This table gives calculated values of the outward shift of the neighbours and gap between filled and empty levels for 8 point defects in crystals that contain zinc. The calculations used r2SCAN as implemented in the unnamed plane-wave code.

| crystal | crystal structure | defect | mean outward shift of neighbours (Å) | gap between filled and empty levels (eV) |
|---|---|---|---|---|
| SrZnSbF | P4/nmm | Sb vacancy, cell of 31 atoms | -0.32 | 0.00 |
| ZnCdTe2 | P-4m2 | Cd vacancy, cell of 31 atoms | -0.24 | 0.00 |
| ZnCu2GeS4 | I-42m | Ge vacancy, cell of 31 atoms | -0.08 | 0.00 |
| Zn4CdTeSe4 | R3m | Se vacancy (site 1 of 4), cell of 29 atoms | -0.05 | 0.12 |
| Zn2SeS | P3m1 | Zn vacancy (site 4 of 6), cell of 47 atoms | -0.04 | 0.00 |
| MgZn4O5 | I-4 | Mg-on-Zn antisite, cell of 40 atoms | -0.01 | 1.80 |
| MgZnCdO3 | P3m1 | Mg-on-Zn antisite (site 2 of 2), cell of 36 atoms | -0.01 | 0.89 |
| Mg2ZnCdO4 | P3m1 | Zn vacancy, cell of 31 atoms | 0.18 | 0.03 |

Crystals with a larger outward shift of the neighbours tend to have a larger gap between filled and empty levels as well. One counterexample is the Zn vacancy in Mg2ZnCdO4, whose outward shift of the neighbours of 0.18 Å is larger than that of the Mg-on-Zn antisite in MgZn4O5 (-0.01 Å), although its gap between filled and empty levels, 0.03 eV, is smaller than the 1.80 eV of the Mg-on-Zn antisite in MgZn4O5. Grouping the table shows a mean gap between filled and empty levels of 0.91 eV among the 3 crystals that contain oxygen and of 0.02 eV among the remainder.